# Table of density and mean nearest-neighbour distance for crystals of space group Fmmm

I calculated the density and mean nearest-neighbour distance of 7 crystals of space group Fmmm with PBEsol in VASP, and the table below lists the results. The mean atomic mass is fixed by the formula, so it is not part of the calculated results.

| crystal | mean atomic mass (u) | density (g/cm³) | mean nearest-neighbour distance (Å) |
|---|---|---|---|
| AgSi4 | 44.0 | 4.22 | 2.408 |
| CsK3Pd2Cl8 | 53.3 | 2.90 | 2.568 |
| MnFe2Co2 | 56.9 | 8.70 | 2.409 |
| Ta2Al9W | 65.7 | 7.11 | 2.690 |
| In2Cd3Ag3 | 111.3 | 9.48 | 3.000 |
| W4Mo3 | 146.2 | 15.59 | 2.719 |
| Ta6W | 181.4 | 17.35 | 2.796 |

- In2Cd3Ag3 has the largest mean nearest-neighbour distance in the table (3.000 Å), and AgSi4 has the smallest mean nearest-neighbour distance (2.408 Å).
- The mean atomic mass and the mean nearest-neighbour distance tend to rise together in this table, although a few rows break the pattern.
- One exception is MnFe2Co2: its mean atomic mass is higher than that of CsK3Pd2Cl8 (56.9 u against 53.3 u), yet its mean nearest-neighbour distance is smaller (2.409 Å against 2.568 Å).